## Minimum direct gaps of crystals that contain oxygen from calculation

Calculations with BLYP in VASP provided the minimum direct gaps of the 13 crystals that contain oxygen listed here. The geometries were taken from an earlier relaxation with PBEsol. Unlike the other columns, the mean atomic mass requires no calculation beyond the formula.

| crystal | structure | minimum direct gap (eV) | mean atomic mass (u) |
|---|---|---|---|
| TiSi3O8 | P3m1 | 4.4 | 22 |
| FeBO3 | R-3c | 0.6 | 23 |
| MgTiO3 | R-3 | 3.6 | 24 |
| KNbO3 | cubic perovskite | 2.1 | 36 |
| KNbO3 | P4mm | 2.4 | 36 |
| ZrGeO4 | I4_1/a | 4.1 | 38 |
| HfSiO4 | Cmmm | 1.9 | 45 |
| Li2PtO2 | Immm | 2.1 | 48 |
| BaSrZr2O6 | R3m | 3.5 | 50 |
| In2O3 | R-3c | 1.4 | 56 |
| ZrHfO4 | P2_1/c | 3.8 | 56 |
| NaBiO3 | R-3 | 1.4 | 56 |
| Ta2O5 | Pmm2 | 2.8 | 63 |

For these crystals, the mean atomic mass and the minimum direct gap appear unrelated.